Table of formation energy, volume per atom, density and maximum atomic spin moment for crystals of two elements

Listed below are the formation energy, volume per atom, density and maximum atomic spin moment of 12 crystals of two elements. The numbers come from calculations with PBEsol as the method and VASP 6.6.1 as the code.

```
crystal,structure,formation energy (eV/atom),volume per atom (Å³),density (g/cm³),max. spin moment of an atom (μB)
Nd2Se3,P-3m1,-1.72,27.02,6.46,2.953
MnSb,P6_3/mmc,0.37,24.72,5.94,3.618
MnZn4,Im-3m,0.39,18.00,5.84,2.777
VAu4,I4/m,-0.01,16.28,17.11,1.713
FePd,NiAs type,0.04,13.24,10.17,2.852
Fe2Pt,R32,-0.02,12.85,13.22,2.690
Co2Cu,I4/mcm,0.42,11.32,8.87,1.647
Fe3Cu,Cmmm,0.15,11.07,8.67,2.273
Ni7Pd,P2/m,0.04,10.99,9.77,0.675
CrFe2,Fmmm,0.03,10.85,8.35,1.990
Co5Cu,P2/m,0.08,10.53,9.42,1.602
Fe2O3,R-3c,-1.32,8.47,6.26,0.939
```

The largest maximum atomic spin moment in this set belongs to MnSb (3.618 μB) and the smallest to Ni7Pd (0.675 μB). Crystals with a larger volume per atom tend to have a larger maximum atomic spin moment as well. VAu4 and Fe2Pt go against this tendency: VAu4 has the larger volume per atom (16.28 Å³ against 12.85 Å³), yet its maximum atomic spin moment is smaller, 1.713 μB against 2.690 μB. Fe3Cu and Ni7Pd have nearly the same volume per atom, 11.07 Å³ and 10.99 Å³, but clearly different maximum atomic spin moment: 2.273 μB against 0.675 μB.